We calculated the density, density of states near the Fermi level and volume per atom for 10 crystals that contain tin with r2SCAN in GPAW, and the results are listed below. The mean atomic mass is worked out from the formula, not from the calculations.

```
crystal	structure	density (g/cm³)	DOS within 0.2 eV of the Fermi level (states/eV per atom)	volume per atom (Å³)	mean atomic mass (u)
Ge5Sn	I-4m2	5.388	0.015	24.749	80.31
Si3Ge3Sn2	Cm	4.567	0.024	24.522	67.45
SiSn	R-3m	4.503	0.158	27.066	73.40
Si2Sn	P-3m1	3.971	0.215	24.377	58.29
ZnSnTeSe	P4/mmm	6.388	0.261	25.386	97.67
MgCuSn	half-Heusler	5.809	0.332	19.682	68.85
LiSnS3	P4mm	2.982	0.356	24.703	44.37
Ni6Sn2BiSb	Pmm2	9.717	0.488	15.727	92.03
CoSn	P6/mmm	8.870	0.529	16.627	88.82
TaSn	zinc blende	8.019	0.946	31.027	149.83
```

There is a tendency here: a higher density usually goes along with a higher mean atomic mass. The trend is not followed by Ni6Sn2BiSb and TaSn. The density of Ni6Sn2BiSb is higher (9.717 g/cm³, against 8.019 g/cm³ for TaSn), while the mean atomic mass of Ni6Sn2BiSb, at 92.03 u, is lower than the 149.83 u of TaSn. Although its atoms are heavier, TaSn is less dense than Ni6Sn2BiSb. The reason is the volume per atom: 31.027 Å³ for TaSn against 15.727 Å³ for Ni6Sn2BiSb. Since density is mean atomic mass over volume per atom, that is all there is to it.